Calculated volume per atom, density and formation energy for crystals that contain molybdenum

This table holds calculated volume per atom, density and formation energy for 14 crystals that contain molybdenum. The method is PBEsol, and the program is VASP. The mean atomic mass is not a calculated result. It follows from the formula.

```
crystal,structure,mean atomic mass (u),volume per atom (Å³),density (g/cm³),formation energy (eV/atom)
MoP4,C2/c,44.0,15.927,4.6,-0.412
NaMoO3,cubic perovskite,33.4,11.524,4.8,-2.130
Al5Mo3,Pmmm,52.8,14.870,5.9,-0.121
Zr3VRuMoSi3,Pm,67.3,15.987,7.0,-0.792
TiMo3C4,C2/m,48.0,10.065,7.9,-0.242
Ti2WMoC2,P3m1,66.6,12.310,9.0,-0.514
TaMoSi2Ge2,Cm,79.7,14.611,9.1,-0.385
WMoSi2Ge2,P4mm,80.2,14.100,9.4,-0.305
Ru3Mo2,P3m1,99.0,14.148,11.6,0.080
HfTa2MoC4,Pmm2,85.5,11.035,12.9,-0.585
WMo2,Fmmm,125.2,15.403,13.5,-0.002
Ta2WMo3,P4/mmm,138.9,16.086,14.3,-0.155
TaW2Mo,F-43m,161.1,16.002,16.7,-0.113
W5Mo,Cmmm,169.2,15.659,17.9,-0.004
```

Crystals with a higher mean atomic mass mostly have a higher density too. MoP4 and NaMoO3 go against this. MoP4 has the higher mean atomic mass, 44.0 u to 33.4 u, while its density of 4.6 g/cm³ is lower than the 4.8 g/cm³ of NaMoO3. Compared with NaMoO3, MoP4 has heavier atoms and still the lower density. That follows from the room its atoms take up, 15.927 Å³ against 11.524 Å³, since density is mean atomic mass divided by volume per atom. The 6 crystals that contain tungsten have a mean density of 13.5 g/cm³. The others average 8.0 g/cm³.

Not all of these crystals are necessarily makeable, and the calculations do not show which are. Some exist only on paper.